# Table of Debye temperature, volume per atom and longitudinal speed of sound for crystals of space group Fm-3m

What follows are calculated Debye temperature, volume per atom and longitudinal speed of sound for 8 crystals of space group Fm-3m. I did the calculations in UPET at the PET-OMAD-S level.

| crystal | elastic Debye temperature (K) | volume per atom (Å³) | longitudinal speed of sound (km/s) |
|---|---|---|---|
| Rb2NbVO6 | 652.89 | 12.13 | 7.68 |
| K2TaNbO6 | 627.97 | 12.67 | 7.60 |
| NbW3 | 321.55 | 16.10 | 4.83 |
| Nb3Ag | 254.57 | 17.27 | 4.81 |
| Pd6SnPb | 282.16 | 16.07 | 4.29 |
| TaV3 | 146.15 | 14.14 | 4.28 |
| Rb2InAgBr6 | 159.63 | 32.00 | 3.02 |
| Rb2SeBr6 | 134.44 | 31.88 | 2.28 |

- Of all the crystals here, Rb2InAgBr6 has the largest volume per atom, 32.00 Å³, and Rb2NbVO6 the smallest volume per atom, 12.13 Å³.
- As far as I can see, longitudinal speed of sound tends to drop as volume per atom rises in this set.
- An exception I noticed is NbW3: its volume per atom of 16.10 Å³ is above the 14.14 Å³ of TaV3, but its longitudinal speed of sound, 4.83 km/s, is higher than the 4.28 km/s I get for TaV3.
- I averaged the volume per atom separately: 25.34 Å³ for the 3 crystals that contain rubidium, and 15.25 Å³ for the rest.